We calculated the gap between filled and empty levels and maximum atomic spin moment of 13 point defects in crystals that contain oxygen with SCAN, running VASP 6.6.1, and the values are set out in the table below. Relaxation of the crystal structures had been carried out earlier, with r2SCAN.

| crystal | crystal structure | defect | gap between filled and empty levels (eV) | max. spin moment of an atom (μB) |
|---|---|---|---|---|
| CaH2CClO3 | C2/m | La-doped, cell of 32 atoms | 0.49 | 0.151 |
| Na2CdSiO4 | C222_1 | In-doped, cell of 32 atoms | 0.03 | 0.197 |
| SiO2 | P3_221 | Al-doped, cell of 27 atoms | 0.00 | 0.220 |
| Si2GeO6 | C2 | 25% Ga | 0.09 | 0.222 |
| Ag2ReTcO8 | I-4 | Ag vacancy (site 1 of 2), cell of 23 atoms | 0.00 | 0.243 |
| ZrO2 | P4_2/nmc | P-doped, cell of 24 atoms | 0.75 | 0.288 |
| LaVO4 | I4_1/amd | 25% W | 0.00 | 0.299 |
| ZnGa2O4 | spinel | Ga vacancy, cell of 27 atoms | 0.00 | 0.407 |
| SnSiO4 | P-42_1m | Sn vacancy, cell of 23 atoms | 0.04 | 0.498 |
| MgO | rock salt | far pair of N dopants, cell of 32 atoms | 0.00 | 0.529 |
| Al2O3 | R-3 | Al vacancy (site 3 of 3), cell of 39 atoms | 0.38 | 0.587 |
| WO3 | P4/ncc | 25% Rh | 0.00 | 1.081 |
| MgZn2O3 | Imm2 | 10% Mn | 0.83 | 4.414 |

Among the crystals of the table, MgZn2O3 with 10% Mn had the largest maximum atomic spin moment, at 4.414 μB, and La-doped CaH2CClO3 the smallest, at 0.151 μB. Between the gap between filled and empty levels and the maximum atomic spin moment, no clear relation could be made out for these crystals.